Table below has 13 crystals that contain titanium. Columns: mean nearest-neighbour distance and density of states near the Fermi level. All values calculated with HSE12s in the unnamed code.

```
crystal,mean nearest-neighbour distance (Å),DOS within 0.2 eV of the Fermi level (states/eV per atom)
Ti2Ni (I4/mcm),2.52,0.759
Ti3In (P4/mmm),2.83,0.698
TiAl3 (Cu3Au type),2.80,0.494
TiIr3 (Cu3Au type),2.70,0.485
TiAl5 (C2/m),2.76,0.479
TiCu (P4/nmm),2.60,0.472
TiTaMo4 (Cmmm),2.69,0.466
Ti2N (I4_1/amd),2.03,0.287
TiNbSi4 (F222),2.53,0.209
TiMoSi4 (F222),2.49,0.204
Ti2Pb2O5 (P4/mmm),2.12,0.196
TiWSi4 (F222),2.49,0.194
Sr2Ti2O5 (P4/mmm),2.11,0.144
```

For density of states near the Fermi level, Ti2Ni is at the top with 0.759 states/eV per atom and Sr2Ti2O5 at the bottom with 0.144 states/eV per atom. Density of states near the Fermi level and mean nearest-neighbour distance tend to rise together here. There are exceptions. Compare Ti2Ni and TiAl5. Ti2Ni has the higher density of states near the Fermi level, 0.759 states/eV per atom against 0.479 states/eV per atom. But its mean nearest-neighbour distance is smaller, 2.52 Å against 2.76 Å. Another exception: Ti2N against TiWSi4. The density of states near the Fermi level of Ti2N is higher, 0.287 states/eV per atom against 0.194 states/eV per atom. Its mean nearest-neighbour distance is still smaller, 2.03 Å against 2.49 Å. 3 crystals contain silicon. Their mean density of states near the Fermi level is 0.202 states/eV per atom. The others average 0.448 states/eV per atom.